We now look at 14 sheets that contain selenium. Their band gap, effective hole mass and effective electron mass, as given below, come from LDA calculations carried out in GPAW. All structures had first been relaxed with r2SCAN+D3(BJ), and the calculations were then done on those structures.

| crystal | form | band gap (eV) | hole mass (mₑ) | electron mass (mₑ) |
|---|---|---|---|---|
| HfSe2 | 2 layers | 0.395 | 0.158 | 0.32 |
| Zr2Se3S | single layer | 0.399 | 0.160 | 0.37 |
| Ga4TeSeS2 | 2 layers | 0.919 | 0.204 | 0.17 |
| ZrSeS | 2 layers | 0.591 | 0.204 | 0.55 |
| Hf3SeS5 | 3 layers | 0.868 | 0.224 | 0.41 |
| HfPtSe2S2 | single layer | 0.487 | 0.283 | 0.39 |
| Bi3SbTe3Se3 | 2 layers | 0.455 | 0.341 | 0.09 |
| BiSb5Te7Se2 | single layer | 0.622 | 0.383 | 0.11 |
| Sb6Te4Se4S | 2 layers | 0.389 | 0.450 | 0.10 |
| WMoSe4 | single layer | 1.479 | 0.528 | 0.44 |
| W2MoSeS5 | single layer | 1.690 | 0.654 | 0.39 |
| Ga4Se3S | 2 layers | 1.514 | 2.504 | 0.16 |
| GaSe | 3 layers | 1.176 | 2.522 | 0.13 |
| Ga2SeS | 3 layers | 1.335 | 3.110 | 0.17 |

There is a general tendency for the band gap to be larger in crystals whose effective hole mass is larger. Not every pair follows this. Although Sb6Te4Se4S has a larger effective hole mass than Ga4TeSeS2 (0.450 mₑ against 0.204 mₑ), its band gap is smaller (0.389 eV against 0.919 eV). For the effective hole mass, the two extremes are Ga2SeS, at 3.110 mₑ, and HfSe2, at 0.158 mₑ.